## Results for crystals that contain strontium: volume per atom, density and band gap

Using the unnamed code, r2SCAN+rVV10 calculations were carried out for 11 crystals that contain strontium. The table holds their calculated volume per atom, density and band gap.

| crystal | volume per atom (Å³) | density (g/cm³) | band gap (eV) |
|---|---|---|---|
| SrSi2 (P4_332) | 23.1 | 3.45 | 0.00 |
| SrZnF4 (Cmc2_1) | 13.4 | 4.72 | 5.10 |
| Sr2TiO4 (I4/mmm) | 13.5 | 5.06 | 2.44 |
| Sr3ZnFe2O6 (P4/mmm) | 13.5 | 5.49 | 0.00 |
| Sr2ZrNbO6 (P4/mmm) | 13.6 | 5.55 | 0.00 |
| BaSrTi2O6 (P4mm) | 12.3 | 5.63 | 2.24 |
| Sr3Nb2ZnO9 (P-3m1) | 12.8 | 5.68 | 3.24 |
| Ba5SrGaBiO2 (Pmm2) | 30.9 | 5.83 | 0.00 |
| SrMnWO6 (P312) | 13.1 | 5.94 | 2.48 |
| Sr2Bi2Te5 (P-3m1) | 36.9 | 6.15 | 0.00 |
| SrHf3O6 (P4/mmm) | 13.5 | 8.84 | 0.00 |

The highest density in the table belonged to SrHf3O6 (8.84 g/cm³), the lowest to SrSi2 (3.45 g/cm³). In this set, the density did not follow the band gap in any clear way. The mean density was 6.00 g/cm³ for the 8 crystals that contain oxygen and 4.77 g/cm³ for all other entries.